## Crystals of space group I-42d: calculated lattice parameter c, Young's modulus and density

The following table contains calculated values of the lattice parameter c, Young's modulus and density for 9 crystals of space group I-42d. The calculations were performed in SIESTA with PBEsol.

| crystal | c (Å) | Young's modulus (GPa) | density (g/cm³) |
|---|---|---|---|
| MgSiAs2 | 10.69 | 70.59 | 3.530 |
| LiInSe2 | 11.79 | 33.22 | 4.431 |
| MgSiP2 | 10.11 | 82.34 | 2.256 |
| LiInTe2 | 12.68 | 27.73 | 4.755 |
| MgSnAs2 | 11.99 | 56.18 | 4.346 |
| MgGeBi2 | 12.52 | 30.89 | 6.163 |
| CdSnAs2 | 12.11 | 61.22 | 5.544 |
| LiInS2 | 11.25 | 41.52 | 3.398 |
| MgCdS2 | 11.56 | 46.61 | 3.516 |

Of the crystals in the table, MgSiP2 has the highest Young's modulus, at 82.34 GPa, and LiInTe2 has the lowest, at 27.73 GPa. The data indicate that Young's modulus and lattice parameter c tend to move in opposite directions. A higher Young's modulus is mostly accompanied by a smaller lattice parameter c. The tendency is not followed by CdSnAs2 and LiInS2. Here CdSnAs2 has the higher Young's modulus, 61.22 GPa compared with 41.52 GPa, while its lattice parameter c of 12.11 Å is larger than the value of 11.25 Å for LiInS2.